Calculated transverse speed of sound, Drude plasma energy and density of crystals that contain tantalum

Below are 10 crystals that contain tantalum with their transverse speed of sound, Drude plasma energy and density. The values come from PBEsol calculations in the unnamed plane-wave code.

| crystal | structure | transverse speed of sound (km/s) | Drude plasma energy (eV) | density (g/cm³) |
|---|---|---|---|---|
| TiTaWC3 | Imm2 | 4.329 | 6.6 | 12.0 |
| Ta2NbRu3 | P4/mmm | 2.457 | 4.6 | 13.5 |
| TaNb2Ru3 | P4/mmm | 2.374 | 5.4 | 11.9 |
| Ta2NbMo3 | P4/mmm | 2.681 | 7.9 | 12.6 |
| TaWMo4 | Cmmm | 3.082 | 7.1 | 13.2 |
| TaAlIr2 | P4/mmm | 2.908 | 6.8 | 17.0 |
| Ta2SiC | Pmm2 | 2.749 | 3.9 | 11.8 |
| TaNbVC3 | I4mm | 4.743 | 5.7 | 9.6 |
| TaSiGe2 | R-3m | 2.442 | 5.7 | 8.8 |
| Hf2TaC3 | P-3m1 | 3.976 | 5.2 | 13.5 |

The highest density belongs to TaAlIr2 (17.0 g/cm³) and the lowest to TaSiGe2 (8.8 g/cm³). No consistent trend connects the Drude plasma energy with the density in the table.